For 14 crystals that contain selenium, the table gives the densities of states near the Fermi level. These are calculated values, obtained with r2SCAN+rVV10 in VASP. The crystal structures were relaxed beforehand with rev-vdW-DF2, a different method from the one used for the values here. The mean atomic mass in the table is taken from the formula, not from the calculations.

```
crystal            DOS within 0.2 eV of the Fermi level (states/eV per atom)  mean atomic mass (u)
TiNbTe2Se2 (P3m1)                                                      0.563                 92.32
PdWSe4 (P2/m)                                                          0.550                101.02
HfNbTe2Se2 (P2/m)                                                      0.536                114.09
TaWTe2Se2 (P-6m2)                                                      0.508                129.66
MoSnSe4 (P2/m)                                                         0.497                 88.42
Re2Te3Se (P3m1)                                                        0.461                139.03
ReSnSe4 (P-6m2)                                                        0.454                103.47
PdTeSe (P3m1)                                                          0.429                104.33
ReSnSe2S2 (P3m1)                                                       0.425                 87.83
VPtSnSe6 (P3m1)                                                        0.336                 93.17
TiWSeS3 (P3m1)                                                         0.261                 67.81
HfMoTe3Se (P3m1)                                                       0.215                122.70
ZnSnSe2 (Imma)                                                         0.192                 85.51
ZrPt2Se6 (P-3m1)                                                       0.123                106.13
```

The mean atomic mass does not appear to depend in any clear way on the density of states near the Fermi level for these crystals. Re2Te3Se and ReSnSe4 are almost equal in density of states near the Fermi level, at 0.461 states/eV per atom and 0.454 states/eV per atom. In mean atomic mass they are clearly apart, at 139.03 u and 103.47 u.